Crystals of space group C2/m compared by shear modulus and minimum optical phonon frequency

We calculated the shear modulus and minimum optical phonon frequency of 12 crystals of space group C2/m with MACE-MPA-0, using MACE 0.3.16, and collected the results in the table below.

| crystal | shear modulus (GPa) | min. optical phonon at Γ (cm⁻¹) |
|---|---|---|
| Li5TaS5 | 24 | -86.6 |
| Zr2HfN3 | 131 | 95.7 |
| Mg2FeB6 | 119 | 134.6 |
| Zr2Hf3TiN6 | 133 | 98.3 |
| NbW2Mo2 | 120 | 135.2 |
| Y2ScAg3O6 | 31 | 38.6 |
| Sc5AlN6 | 152 | 150.8 |
| LuScO3 | 54 | 62.6 |
| ZrMo2N3 | 71 | -101.9 |
| V3Ni8Mo | 92 | 96.4 |
| TaWC | 116 | 93.4 |
| Ti2NbN3 | 137 | 111.8 |

The highest shear modulus in the table belongs to Sc5AlN6 (152 GPa), and the lowest to Li5TaS5 (24 GPa). The minimum optical phonon frequency and the shear modulus mostly move together here. A crystal with a higher minimum optical phonon frequency usually also has a higher shear modulus. For Mg2FeB6 against Zr2HfN3 it works the other way: the higher minimum optical phonon frequency belongs to Mg2FeB6 (134.6 cm⁻¹ against 95.7 cm⁻¹), but the shear modulus of Mg2FeB6 is lower (119 GPa against 131 GPa). If we take only the 5 crystals that contain nitrogen, the mean shear modulus is 125 GPa. For the rest it is 79 GPa. Imaginary phonon frequencies are written as negative values here. If the table has any, the structure is unstable in this form.